# Table of computed bulk modulus and Debye temperature for crystals of space group Immm

For 9 crystals of space group Immm, the table reports the bulk modulus and Debye temperature. All entries come from MACE-MPA-0 calculations that we run in MACE 0.3.16. These results say nothing about whether all the crystals can be made, and several of them are so far only hypothetical.

```
crystal      bulk modulus (GPa)  elastic Debye temperature (K)
VCrB4                       269                        1070.90
WB4                         263                         753.88
La3Ge2N3O4                  156                         469.93
CoRu2Si6                    176                         451.01
AlIn2Fe3Co6                 184                         428.32
Sr3Ni2O5                     75                         410.67
TaNbCoRu5                   259                         400.02
Li9Sb2As                     35                         383.01
Ni3CuSn2                    118                         289.21
```

With 1070.90 K, VCrB4 reaches the highest Debye temperature of the set. Ni3CuSn2 marks the other end with 289.21 K. A higher Debye temperature mostly goes with a higher bulk modulus in this set. La3Ge2N3O4 and TaNbCoRu5 illustrate a departure: the Debye temperature is 469.93 K for La3Ge2N3O4 and 400.02 K for TaNbCoRu5, but the bulk modulus of La3Ge2N3O4 (156 GPa) is lower than that of TaNbCoRu5 (259 GPa).